Calculation of quasiparticle mass enhancement and maximum instantaneous d-shell moment for crystals of space group R-3m

The table lists the quasiparticle mass enhancement and maximum instantaneous d-shell moment of 10 crystals of space group R-3m, as calculated with PBEsol+DMFT in w2dynamics. The crystal structures had been relaxed with r2SCAN before these calculations were made. DMFT describes the paramagnet at 600 K. Unlike the other columns, the mean atomic mass follows directly from the formula.

| crystal | mass enhancement | max. instantaneous moment of a d shell (μB) | mean atomic mass (u) |
|---|---|---|---|
| AgPd | 1.046 | 0.61 | 107.1 |
| Ta2Al3Ni | 1.069 | 0.99 | 83.6 |
| NiIr | 1.372 | 1.04 | 125.5 |
| NbGaO2 | 1.083 | 1.53 | 48.7 |
| Ti2GaC | 1.099 | 1.55 | 44.4 |
| TiPt | 1.189 | 1.62 | 121.5 |
| TaNbC2 | 1.036 | 1.66 | 74.5 |
| NbB2 | 1.065 | 1.68 | 38.2 |
| V2AlC | 1.250 | 1.80 | 35.2 |
| Mn5Si2 | 3.207 | 2.52 | 47.3 |

Where the mean atomic mass is higher, the maximum instantaneous d-shell moment is mostly smaller. This tendency is not followed by NiIr and AgPd. Although NiIr has the higher mean atomic mass (125.5 u, compared with 107.1 u for AgPd), its maximum instantaneous d-shell moment of 1.04 μB is larger than the 0.61 μB of AgPd.

TiPt and Ta2Al3Ni also depart from the tendency. Although a higher mean atomic mass is obtained for TiPt (121.5 u, compared with 83.6 u for Ta2Al3Ni), its maximum instantaneous d-shell moment of 1.62 μB is larger than the 0.99 μB found for Ta2Al3Ni. For Mn5Si2 a maximum instantaneous d-shell moment of 2.52 μB was obtained, the largest in the set, and for AgPd one of 0.61 μB, the smallest.